Crystals of three elements, volume per atom and net spin moment per atom

The table below gives volume per atom and net spin moment per atom for 13 crystals of three elements, all calculated with PBE using VASP 6.6.1.

| crystal | volume per atom (Å³) | net moment per atom (μB) |
|---|---|---|
| Nd2TeS2 (P-3m1) | 28.66 | 1.200 |
| Ca5CdNi2 (I4/mcm) | 27.49 | 0.000 |
| Sr3Mn4Al4 (I-43m) | 22.53 | 0.927 |
| LaEuAl8 (Cmmm) | 21.25 | 0.696 |
| SrFe4Pb2 (I4/mcm) | 20.08 | 1.382 |
| Mn6TeSe5 (R32) | 19.90 | 0.000 |
| Al4Ga2Fe (Cmcm) | 15.37 | 0.000 |
| Mn5Al5Ag3 (R3m) | 15.18 | 0.534 |
| Na4RuO4 (I4/m) | 13.72 | 0.222 |
| Y3Ni7C2 (P6_3/mmc) | 13.19 | 0.000 |
| MnGaNi2 (Heusler) | 12.23 | 1.019 |
| MnCoNi (P3m1) | 11.27 | 1.341 |
| Cr2Ni6P3 (Pmmn) | 11.26 | 0.349 |

Of all entries, Nd2TeS2 has the largest volume per atom, at 28.66 Å³, and Cr2Ni6P3 has the smallest, at 11.26 Å³. In this set, net spin moment per atom and volume per atom do not seem to be related in any clear way.